# Results for crystals of three elements: band gaps

For 7 crystals of three elements, the band gaps were calculated in PySCF with WC, and the table collects the results. Structural relaxation had been done separately, with HSE06. The mean atomic mass needed no calculation beyond the formula.

```
crystal    structure  mean atomic mass (u)  band gap (eV)
ScB3N4         P-43m                 16.68          2.806
ZrSiS4      I4_1/amd                 41.26          1.394
Ge3PbTe4         R3m                116.94          0.472
ScGa3N4        P-43m                 38.77          2.276
Ag2SiTe3      Cmc2_1                104.44          0.473
Al5Sb3Te3       Pmm2                 80.27          0.587
ScAl3N4        P-43m                 22.74          3.158
```

A higher mean atomic mass tended to go with a smaller band gap. One exception was ScAl3N4: its mean atomic mass was higher than that of ScB3N4 (22.74 u against 16.68 u), yet its band gap was larger (3.158 eV against 2.806 eV).